Values of maximum shift of a host atom and outward shift of the neighbours obtained for point defects in crystals that contain sulfur

This section records the maximum shift of a host atom and outward shift of the neighbours calculated for 12 point defects in crystals that contain sulfur. All values came from PET-OMat-S+D3(BJ) calculations carried out in UPET.

```
crystal      crystal structure                                                                 defect  max. shift of a host atom (Å)  mean outward shift of neighbours (Å)
ZnS                   wurtzite    S vacancy, −1% biaxial strain in the (0001) plane, cell of 35 atoms                          0.447                                -0.264
K3NaS2O8                 P-3m1                                            S vacancy, cell of 27 atoms                          0.355                                -0.173
KAuS                      Cmcm                                            S vacancy, cell of 23 atoms                          0.340                                -0.171
Bi2Sb2Te3S3                R3m                              S vacancy (site 1 of 3), cell of 29 atoms                          0.145                                -0.130
GaIn3Se3S                 P3m1                       S-on-Se antisite (site 1 of 3), cell of 32 atoms                          0.032                                -0.032
WTeS                         –                                     S vacancy, sheet, cell of 35 atoms                          0.093                                -0.019
ZrSn2Se2S4                P3m1                      S-on-Se antisite (next to 3 Sn), cell of 36 atoms                          0.023                                -0.019
W2Mo3Se7S3                  Cm                     W vacancy (next to 3 S and 3 Se), cell of 29 atoms                          0.234                                -0.012
WMoSe3S                   P3m1                             Se vacancy (site 1 of 3), cell of 23 atoms                          0.050                                -0.001
Li2S                      Immm  Li vacancy, +3.6% biaxial strain in the (110) plane, cell of 23 atoms                          0.172                                 0.067
W2Mo2Se7S                 P3m1                      Se-on-W antisite (next to 6 Se), cell of 36 atoms                          0.151                                 0.115
HfS2                         –                                     S vacancy, sheet, cell of 35 atoms                          0.369                                 0.368
```

The maximum shift of a host atom ranged from 0.023 Å for the S-on-Se antisite in ZrSn2Se2S4 to 0.447 Å for the S vacancy in ZnS. Across these crystals, the outward shift of the neighbours varied without any evident pattern with respect to the maximum shift of a host atom. Splitting the table gave a mean maximum shift of a host atom of 0.098 Å for the 5 crystals that contain selenium and of 0.274 Å for the others.